## Calculated distance to the site's neighbours and change in volume per atom of point defects in crystals that contain gallium

The table below lists the distance to the site's neighbours and change in volume per atom of 11 point defects in crystals that contain gallium, calculated with SevenNet-l3i5 in SevenNet 0.13.0.

| crystal | crystal structure | defect | mean distance to neighbours (Å) | change in volume (%) |
|---|---|---|---|---|
| Ga6SbAs3P2 | P3m1 | Sn-doped, cell of 36 atoms | 2.645 | 1.41 |
| GaIn5As6 | Pm | Zn-doped, cell of 24 atoms | 2.505 | -2.22 |
| GaInP2 | P3m1 | Hg-doped, cell of 36 atoms | 2.578 | 1.09 |
| Be2GaCuSe4 | I-42m | Co-doped, cell of 32 atoms | 2.416 | 0.51 |
| GaInO3 | R3c | W-doped, cell of 40 atoms | 2.140 | 0.46 |
| ThGa2 | I4_1/amd | 25% In, +1.6% biaxial strain in the (001) plane | 2.604 | 5.46 |
| AlGa3Sb4 | P-43m | 25% Ge | 2.516 | -6.24 |
| Al5GaN6 | P3m1 | C-doped, cell of 48 atoms | 1.938 | 0.67 |
| AgGaS2 | I-42d | 12.5% Cd | 2.592 | 0.70 |
| Ga5Sb3As2 | R3m | 20% Ge | 2.664 | 1.78 |
| Ga2AsP | P-4m2 | 12.5% Hg | 2.547 | 2.99 |

- Among these crystals, Ga5Sb3As2 with 20% Ge has the largest distance to the site's neighbours, at 2.664 Å, and C-doped Al5GaN6 the smallest, at 1.938 Å.
- In general, a larger change in volume per atom goes with a larger distance to the site's neighbours, although the trend is not strict.
- One counterexample is C-doped Al5GaN6, whose change in volume per atom of 0.67 % is larger than that of AlGa3Sb4 with 25% Ge (-6.24 %). Its distance to the site's neighbours of 1.938 Å is nevertheless smaller than the 2.516 Å found for AlGa3Sb4 with 25% Ge.
- Another counterexample is given by ThGa2 with 25% In and Ga5Sb3As2 with 20% Ge. With 5.46 %, the change in volume per atom of ThGa2 with 25% In is larger than the 1.78 % of Ga5Sb3As2 with 20% Ge, whereas the distance to the site's neighbours of ThGa2 with 25% In, 2.604 Å, is smaller than that of Ga5Sb3As2 with 20% Ge, 2.664 Å.